Calculated values of mean nearest-neighbour distance, density and formation energy for crystals that contain carbon

For 7 crystals that contain carbon, the mean nearest-neighbour distance, density and formation energy were calculated with r2SCAN-L using VASP 6.6.1. The results are given in the table below.

```
crystal    structure  mean nearest-neighbour distance (Å)  density (g/cm³)  formation energy (eV/atom)
V2W3C5         P-6m2                               2.1620             11.7                      −0.203
TiTaCN          Pmm2                               2.2053              9.8                      −0.791
HfV3C4         Pm-3m                               2.1514              7.9                      −0.563
TiNbC2          R-3m                               2.1978              6.4                      −0.863
Sn7C           P-43m                               2.5161              5.8                       0.384
HfTi2SiC4       P3m1                               1.9880              5.6                      −0.312
Ti6AlSnC2      Fm-3m                               2.2737              5.1                      −0.637
```

The data gave no indication that the formation energy and the density were related.